# Overview of crystals that contain tin with calculated formation energy, mean nearest-neighbour distance and density

The table lists the formation energy, mean nearest-neighbour distance and density of 13 crystals that contain tin, calculated with PBEsol in VASP. Unlike the other columns, the mean atomic mass requires no calculation beyond the formula.

| crystal | mean atomic mass (u) | formation energy (eV/atom) | mean nearest-neighbour distance (Å) | density (g/cm³) |
|---|---|---|---|---|
| Cu2AuSn (Pmmn) | 110.7 | −0.06 | 2.69 | 11.93 |
| Nb4NiSn (P4/mcc) | 91.5 | −0.05 | 2.58 | 8.81 |
| SnPb2SeS2 (I4mm) | 112.7 | −0.50 | 2.89 | 7.20 |
| Hg2SnSe4 (I-4) | 119.4 | −0.26 | 2.60 | 7.15 |
| ZnIn2SnN4 (Pm) | 58.7 | −0.02 | 2.07 | 6.72 |
| ZnSnO2 (Pmmn) | 54.0 | −1.12 | 2.14 | 6.59 |
| TiCoNiSnO6 (R3) | 38.0 | −1.68 | 1.96 | 6.01 |
| Ge3Sn2Te2Se2S (Cm) | 90.1 | −0.23 | 2.70 | 5.90 |
| MgSn3O4 (P-1) | 55.6 | −1.61 | 2.09 | 5.42 |
| TiSnO2 (R-3m) | 49.6 | −2.12 | 2.24 | 4.96 |
| Mg2GeSnO4 (Cm) | 38.0 | −1.79 | 2.05 | 4.94 |
| Si4Ge3SnC8 (R3m) | 34.1 | 0.16 | 1.91 | 4.88 |
| NaSnS2 (Imma) | 51.5 | −0.74 | 2.70 | 3.99 |

Of all entries, Cu2AuSn reaches the highest density (11.93 g/cm³), while NaSnS2 shows the lowest (3.99 g/cm³). The table shows a tendency for the mean atomic mass to increase along with the density. Counter to this tendency, the mean atomic mass of TiCoNiSnO6 (38.0 u) is lower than that of NaSnS2 (51.5 u), even though the density of TiCoNiSnO6 is higher (6.01 g/cm³ vs 3.99 g/cm³). The lower density of NaSnS2 comes from the space its atoms occupy. Each takes 21.40 Å³, compared with 10.50 Å³ in TiCoNiSnO6, which outweighs the higher mean atomic mass of NaSnS2.